## Calculated longitudinal speed of sound, elastic constant C44 and estimated Vickers hardness of crystals that contain aluminium

The table below lists the longitudinal speed of sound, elastic constant C44 and estimated Vickers hardness of 14 crystals that contain aluminium, all calculated with GFN1-xTB in tblite.

| crystal | longitudinal speed of sound (km/s) | C44 (GPa) | estimated Vickers hardness (GPa) |
|---|---|---|---|
| AlIn5As2P4 (P3m1) | 4.452 | 16.6 | 3.29 |
| Al2GaAs3 (P3m1) | 4.857 | 25.0 | 4.31 |
| Al2Ga4As3P3 (P3m1) | 5.029 | 23.9 | 4.75 |
| Al4SbAsP2 (P-42m) | 5.190 | 23.9 | 3.58 |
| AlGa2In3P6 (P3m1) | 5.244 | 24.2 | 4.59 |
| Al5As4P (R3m) | 5.473 | 25.3 | 4.45 |
| Al4As3P (P-43m) | 5.579 | 41.0 | 4.59 |
| Al4Ga3As3P4 (R3m) | 5.601 | 29.9 | 5.24 |
| Al4SbAsP2 (I-4) | 5.734 | 43.7 | 4.75 |
| Al3GaIn2P6 (P3m1) | 5.766 | 25.3 | 4.81 |
| Al3Ga2AsP4 (R3m) | 6.046 | 32.0 | 5.54 |
| Al5SbP4 (I-4) | 6.269 | 44.4 | 5.12 |
| GaAlP2 (R3m) | 6.312 | 33.3 | 5.76 |
| Al8AsP7 (R3) | 6.532 | 36.4 | 5.43 |

Of the crystals listed, Al8AsP7 has the highest longitudinal speed of sound, 6.532 km/s, and AlIn5As2P4 the lowest, 4.452 km/s. As a rule, though not always, a crystal with a higher estimated Vickers hardness also has a higher longitudinal speed of sound. The trend does not hold for Al2Ga4As3P3 and Al5As4P. With 4.75 GPa, Al2Ga4As3P3 has the higher estimated Vickers hardness (against 4.45 GPa for Al5As4P), but its longitudinal speed of sound is lower: 5.029 km/s against 5.473 km/s. Among the entries, 3 crystals contain indium. Their longitudinal speed of sound averages 5.154 km/s, while the others average 5.693 km/s.